Table of density of states near the Fermi level and defect formation energy for point defects in crystals that contain tellurium

This memo covers 13 point defects in crystals that contain tellurium. For each one the table gives the density of states near the Fermi level and defect formation energy, calculated with rev-vdW-DF2 in VASP.

| crystal | crystal structure | defect | DOS within 0.4 eV of the Fermi level (states/eV per atom) | defect formation energy (eV) |
|---|---|---|---|---|
| TaMoTe2Se2 | P3m1 | H interstitial, cell of 25 atoms | 0.315 | -0.84 |
| PdPtTe2 | R3m | Pd interstitial, cell of 29 atoms | 0.483 | 0.00 |
| Pd2TeSe3 | Pc | Se-on-Te antisite, cell of 24 atoms | 0.586 | 0.04 |
| PtWTeS3 | P3m1 | Pt interstitial, cell of 25 atoms | 0.417 | 0.36 |
| VMoTe4 | P-6m2 | V interstitial, cell of 25 atoms | 0.405 | 0.38 |
| GaGe2SbTe5 | P3m1 | Sb-on-Te antisite (next to 3 Ga), cell of 36 atoms | 0.340 | 0.62 |
| NiPtTe2 | R3m | Pt vacancy, +1.5% biaxial strain in the (0001) plane, cell of 27 atoms | 0.545 | 1.29 |
| TiMoTe2Se2 | P-6m2 | Ti vacancy, cell of 23 atoms | 0.391 | 2.15 |
| PtTe | R-3m | Te interstitial, cell of 29 atoms | 0.452 | 2.26 |
| NbWTe4 | P-6m2 | Nb-on-Te antisite (next to 3 Nb), cell of 24 atoms | 0.328 | 2.66 |
| NbMoTe2Se2 | P-6m2 | Mo-on-Te antisite, cell of 24 atoms | 0.569 | 3.48 |
| HfTe2 | CdI2 type | Hf vacancy, cell of 26 atoms | 0.398 | 4.00 |
| TaWTeS3 | P3m1 | W-on-S antisite (site 2 of 3), cell of 24 atoms | 0.411 | 4.41 |

There is no consistent pattern linking defect formation energy to density of states near the Fermi level among these entries. I find the highest density of states near the Fermi level for the Se-on-Te antisite in Pd2TeSe3, 0.586 states/eV per atom, and the lowest density of states near the Fermi level for the H interstitial in TaMoTe2Se2, 0.315 states/eV per atom.

The defect energies apply to neutral defects and to atoms exchanged with the pure elements.